The change in volume per atom and distance to the site's neighbours of 7 niobium-doped crystals that contain nitrogen were computed at the HSE06 level with the unnamed code. The table below gives the results.

```
crystal  crystal structure                      defect  change in volume (%)  mean distance to neighbours (Å)
Zr5C3N2               R-3m  Nb-doped, cell of 30 atoms                −0.954                           2.2695
YZrN2                 R-3m  Nb-doped, cell of 28 atoms                −0.878                           2.3171
Hf2InN            P6_3/mmc  Nb-doped, cell of 32 atoms                −0.661                           2.2468
TaMoN               P4/nmm  Nb-doped, cell of 24 atoms                 0.009                           2.2183
Ti2AlN            P6_3/mmc  Nb-doped, cell of 32 atoms                 0.491                           2.1451
Si2N2O              Cmc2_1  Nb-doped, cell of 40 atoms                 2.557                           1.9531
SiN2                  Pa-3  Nb-doped, cell of 48 atoms                 3.021                           2.0703
```

- Nb-doped SiN2 had the largest change in volume per atom, at 3.021 %, and Nb-doped Zr5C3N2 the smallest, at −0.954 %.
- The change in volume per atom mostly fell as the distance to the site's neighbours rose across the table.
- An exception appeared between Nb-doped YZrN2 and Nb-doped Zr5C3N2. The distance to the site's neighbours was 2.3171 Å for Nb-doped YZrN2 and 2.2695 Å for Nb-doped Zr5C3N2, but the change in volume per atom was −0.878 % and −0.954 %, so the change in volume per atom of Nb-doped YZrN2 was larger.